# Table of net spin moment per atom and formation energy for crystals that contain vanadium

The table below lists the net spin moment per atom and formation energy of 11 crystals that contain vanadium, as I calculated them with PBE+U in VASP 6.6.1. The mean atomic mass is listed for reference and follows from the formula alone.

| crystal | structure | net moment per atom (μB) | mean atomic mass (u) | formation energy (eV/atom) |
|---|---|---|---|---|
| VMnHg2F10 | P2_1/c | 0.429 | 50 | −2.44 |
| VTl2NiO4 | Imma | 0.374 | 73 | −1.24 |
| CaV2F8 | I4/mmm | 0.364 | 27 | −3.39 |
| SrVBO4 | Ccc2 | 0.286 | 30 | −2.89 |
| Na2V2CoO7 | P-42_1m | 0.250 | 27 | −2.20 |
| Sr5V2SbO10 | Cm | 0.167 | 46 | −2.85 |
| SrVCuF7 | C2 | 0.100 | 34 | −3.08 |
| Li2Ti7V2O19 | C2/m | 0.067 | 25 | −3.19 |
| VPb3O4F | I4/mcm | 0.000 | 84 | −1.77 |
| Ba6V2ZnO12 | C2/m | 0.000 | 56 | −2.83 |
| LiNbVO4 | P4_322 | 0.000 | 31 | −2.69 |

Separating out the 8 crystals that contain oxygen gives a mean net spin moment per atom of 0.143 μB for them and 0.298 μB for the rest. The net spin moment per atom and the mean atomic mass do not appear to be related in any clear way here.